Density and band gap of crystals of space group C2/c

This table holds 12 crystals of space group C2/c. Each row gives the density and band gap, calculated with r2SCAN in VASP.

```
crystal    density (g/cm³)  band gap (eV)
Ta3NbN4             13.481            0.0
Ni5Ge3               8.762            0.0
VPO5                 3.436            1.5
Na3BS3               2.052            3.0
Ta2O5                8.714            3.6
YTaSe4               6.491            0.3
Sn3TeSe2             6.143            0.0
In2AuSn2             8.830            0.0
MgZnSi2O6            3.699            4.7
Al2SiO5              3.994            6.9
InCuO                5.941            0.0
LuTiSi2O7            4.986            0.7
```

The mean band gap is 4.1 eV for the 3 crystals that contain silicon and 0.9 eV for all others. Crystals with a larger band gap mostly have a lower density. An exception is Ta2O5 against InCuO: Ta2O5 has the larger band gap of the two (3.6 eV against 0.0 eV), yet its density of 8.714 g/cm³ is higher than that of InCuO (5.941 g/cm³).